# Table of minimum direct gap, ionisation energy and electron affinity for films with (110) faces that contain oxygen

All 10 films with (110) faces that contain oxygen in the table were run through SIESTA with PBE to obtain their minimum direct gap, ionisation energy and electron affinity. The geometries used here come from an earlier relaxation with PBEsol.

```
crystal         crystal structure    film  minimum direct gap (eV)  ionisation energy (eV)  electron affinity (eV)
Ca3CdO4(110)               P4/mmm   4.8 Å                    2.340                   3.709                     1.6
MgO(110)                rock salt  11.9 Å                    2.182                   4.348                     2.2
ZrHfO4(110)                I4_1/a   5.4 Å                    2.873                   5.111                     2.2
Mg2ZnSnO4(110)               I4mm  10.9 Å                    1.756                   4.330                     2.6
ZnBe3O4(110)                 Amm2   3.9 Å                    3.624                   6.756                     3.1
Mg2ZnCdO4(110)               P4mm   6.6 Å                    2.027                   4.679                     3.2
LuNbO4(110)              I4_1/amd   5.0 Å                    3.772                   7.209                     3.4
HfSiO4(110)              I4_1/amd   4.6 Å                    4.035                   7.760                     3.7
AlGaO3(110)                  C2/m   8.7 Å                    2.698                   6.711                     4.0
SiO2(110)                  rutile  11.9 Å                    3.913                   7.964                     4.1
```

On the whole, minimum direct gap and ionisation energy rise together. Where the minimum direct gap is larger, the ionisation energy is mostly higher too. Not every pair follows the tendency. The minimum direct gap of Ca3CdO4(110) is larger than that of Mg2ZnCdO4(110) (2.340 eV versus 2.027 eV), while its ionisation energy of 3.709 eV is lower than the 4.679 eV of Mg2ZnCdO4(110).